We calculated net spin moment per atom and band gap on the k-point mesh for 15 crystals that contain nickel. The method was r2SCAN, and the program was VASP. These calculations start from structures already relaxed with PBE+U. Gaps under 0.1 eV are given as zero.

```
crystal	structure	net moment per atom (μB)	gap on the k-point mesh (eV)
Ni2S3O9	P6_3/m	0.00	0.66
Ba3NiIr2O9	P6_3/mmc	0.00	0.00
Cs2KNi3F9	P6_3/mmc	0.00	3.13
Rb4Co2NiO6	P-1	0.00	0.56
Cs2Ni2Si2O7	P-31m	0.00	2.85
Sr2NiBiO5	Ima2	0.00	0.00
CsBeNiF6	Imma	0.00	0.92
GaCd2NiO5	Ima2	0.11	0.00
Ba3NiP2O9	P6_3/mmc	0.13	1.57
K3VNiO4	Cmcm	0.14	0.00
Na2NiGe2O6	Fdd2	0.18	1.93
Ba2Y2Ni4O11	Cmmm	0.21	0.00
Ba3NiOs2O9	P6_3/mmc	0.27	0.95
Rb4SrNi3F12	R-3m	0.30	3.26
MgV2Ni2O8	P2_1/c	0.31	1.64
```

Between the net spin moment per atom and the band gap on the k-point mesh, this table shows no clear connection. The 3 crystals that contain caesium have a mean net spin moment per atom of 0.00 μB. The others average 0.14 μB.